Using LDA in GPAW, we obtain the band gap, surface energy and ionisation energy of 9 films with (100) faces that contain antimony. The table below lists the results.

```
crystal          crystal structure    film  band gap (eV)  surface energy (J/m²)  ionisation energy (eV)
Ga2InSb3(100)                I-4m2   8.7 Å          0.448                   0.60                     4.7
Ga3Sb2As(100)                I-4m2   8.4 Å          0.428                   0.67                     4.8
CdSb(100)                     Pbca  12.8 Å          0.559                   0.48                     4.8
In3SbAsP(100)                 Imm2   8.6 Å          0.598                   0.61                     4.8
Al2InSb2As(100)              I-4m2   4.3 Å          0.927                   0.58                     5.0
GaInSb2(100)                Pmn2_1   4.4 Å          1.243                   0.46                     5.2
AlIn2SbAs2(100)               Imm2   4.3 Å          1.261                   0.56                     5.3
B3SbAs2(100)                  Imm2   6.9 Å          0.354                   1.63                     5.3
NaAg2SbS4(100)               I-42m   9.1 Å          0.946                   0.43                     5.5
```

The surface energy and the band gap largely run against each other: a higher surface energy usually comes with a smaller band gap. The tendency does not hold for Al2InSb2As(100) and CdSb(100). With 0.58 J/m² against 0.48 J/m², Al2InSb2As(100) has the higher surface energy, yet its band gap is larger: 0.927 eV against 0.559 eV.

Another exception appears with AlIn2SbAs2(100) and NaAg2SbS4(100). The surface energy of AlIn2SbAs2(100) is higher, 0.56 J/m² compared with 0.43 J/m² for NaAg2SbS4(100), but its band gap (1.261 eV) is larger than that of NaAg2SbS4(100) (0.946 eV). AlIn2SbAs2(100) has the largest band gap in the table, 1.261 eV, and B3SbAs2(100) has the smallest, 0.354 eV. Averaged over the 5 crystals that contain indium, the band gap is 0.895 eV, compared with 0.572 eV for the rest.